## On the band gap and lattice parameter c of crystals of space group Cm that contain tellurium

The table below lists the band gap and lattice parameter c of 9 crystals of space group Cm that contain tellurium, all calculated at the vdW-DF-cx level with SIESTA.

\begin{tabular}{lrr}
\hline
crystal & band gap (eV) & c (Å) \\
\hline
Pt3TeSe4S & 0.00 & 5.1216 \\
TaMo3TeS7 & 0.00 & 5.6067 \\
TaWTe2S2 & 0.00 & 5.9605 \\
Sn3TeSe4S & 0.15 & 6.0685 \\
Hf3TeSe4S & 0.24 & 6.2488 \\
In4TeSeS2 & 0.46 & 6.9890 \\
GaSb3Te4Se2 & 0.00 & 7.2700 \\
Cd4TeSe3 & 0.47 & 7.5714 \\
GeSnTe2 & 0.40 & 7.5775 \\
\hline
\end{tabular}

A larger band gap tends to accompany a larger lattice parameter c in this table. Compare Sn3TeSe4S with GaSb3Te4Se2. With 0.15 eV against 0.00 eV, Sn3TeSe4S has a larger band gap, yet its lattice parameter c of 6.0685 Å is smaller than the 7.2700 Å of GaSb3Te4Se2.